Logged here are 7 films that contain fluorine with their ionisation energy, band gap and electron affinity, computed at the LDA level using CP2K. Before these calculations, all structures were relaxed with r2SCAN.

| crystal | crystal structure | film | ionisation energy (eV) | band gap (eV) | electron affinity (eV) |
|---|---|---|---|---|---|
| KHF2(100) | I4/mcm | 5.6 Å | 8.787 | 6.986 | 1.8 |
| GaInF6(11-20) | R-3 | 10.3 Å | 10.048 | 3.112 | 6.9 |
| Cs3AlF6(110) | Fm-3m | 13.0 Å | 6.527 | 4.860 | 1.7 |
| ScOF(010) | P2_1/c | 10.2 Å | 4.105 | 2.840 | 1.3 |
| RbSbF6(11-20) | R-3 | 7.7 Å | 9.980 | 5.138 | 4.8 |
| Cs2SiF6(110) | Fm-3m | 12.5 Å | 7.995 | 6.452 | 1.5 |
| LaSeF(11-20) | P6_3/mmc | 4.2 Å | 6.197 | 1.737 | 4.5 |

Where the electron affinity is larger, the ionisation energy is mostly higher as well, though not in every case. It does not hold for LaSeF(11-20) against Cs2SiF6(110): electron affinity 4.5 eV against 1.5 eV, but ionisation energy 6.197 eV against 7.995 eV, so the ionisation energy of LaSeF(11-20) is lower. For ionisation energy, the extremes are GaInF6(11-20) at 10.048 eV and ScOF(010) at 4.105 eV, the former being the highest and the latter the lowest in the set.